Calculations with PBEsol in VASP 6.6.1 gave the formation energy and density listed here. The table holds 8 crystals that contain oxygen.

```
crystal,formation energy (eV/atom),density (g/cm³)
KLaTaFeO6 (F-43m),-2.524,6.88
ZrSiO4 (Cmc2_1),-3.065,2.17
Li8GeO6 (P6_3cm),-1.993,2.67
Ca3TaO4 (Pm-3m),-2.469,6.15
InAgO (P4/mmm),-0.261,7.79
Sr2ZrHfO6 (I4/m),-3.456,6.61
V2O5 (Pmm2),-2.197,4.13
Li2ZrMoO6 (R3),-2.549,4.63
```

The highest density in the table belongs to InAgO. The lowest belongs to ZrSiO4. There is no clear link between density and formation energy in these data.